# The effective hole mass, band gap and volume per atom of crystals of space group I4_1md

For 12 crystals of space group I4_1md, the effective hole mass, band gap and volume per atom were calculated with PBE using VASP, and the results are given in the following table.

| crystal | hole mass (mₑ) | band gap (eV) | volume per atom (Å³) |
|---|---|---|---|
| LuTaO4 | 2.8 | 3.4 | 13.14 |
| Y2TeS2 | 1.7 | 1.9 | 39.33 |
| NbNO | 0.5 | 1.1 | 13.38 |
| TaN | 0.2 | 0.6 | 10.95 |
| HfTiO4 | 2.4 | 2.3 | 11.69 |
| YTaO4 | 2.2 | 3.3 | 13.46 |
| YNbO4 | 2.0 | 2.8 | 13.45 |
| ScTaO4 | 2.3 | 3.2 | 12.17 |
| HfSiO4 | 1.8 | 3.2 | 10.41 |
| NaBiSO | 0.3 | 0.5 | 19.73 |
| TiSiO4 | 1.7 | 1.6 | 9.35 |
| HfGeO4 | 1.8 | 1.8 | 11.30 |

No crystal in the table exceeded LuTaO4 in effective hole mass (2.8 mₑ), and none fell below TaN (0.2 mₑ). The table showed a tendency for the effective hole mass to be larger in crystals where the band gap was larger. This tendency did not hold for HfSiO4 and HfTiO4. Although HfSiO4 had the larger band gap (3.2 eV against 2.3 eV), its effective hole mass of 1.8 mₑ was smaller than the 2.4 mₑ of HfTiO4.